**Computed band gap and electron affinity of films that contain phosphorus**

For 7 films that contain phosphorus, the table gives the band gap and electron affinity that Quantum ESPRESSO yields at the HSE06 level. We take the crystal structures as relaxed with r2SCAN and do not relax them again.

```
crystal         crystal structure    film  band gap (eV)  electron affinity (eV)
Sr3P4(010)                   Fdd2   4.3 Å            2.0                   1.560
CaZn2P2(11-20)              P-3m1   8.0 Å            2.0                   2.552
Al2PN(11-20)                 P3m1   3.5 Å            3.6                   2.708
AlP(10-10)               wurtzite  10.0 Å            2.6                   3.605
B2PN(11-20)                   R3m   5.8 Å            2.1                   3.873
B6P(0001)                    R-3m   7.9 Å            2.1                   3.927
BP(110)               zinc blende  16.0 Å            1.2                   4.797
```

In this table, the electron affinity and the band gap show no clear relation. At 3.6 eV, the band gap of Al2PN(11-20) exceeds that of every other crystal here, and at 1.2 eV, the band gap of BP(110) falls below all the rest. Splitting the table, we find a mean band gap of 1.8 eV for the 3 crystals that contain boron and of 2.5 eV for all others.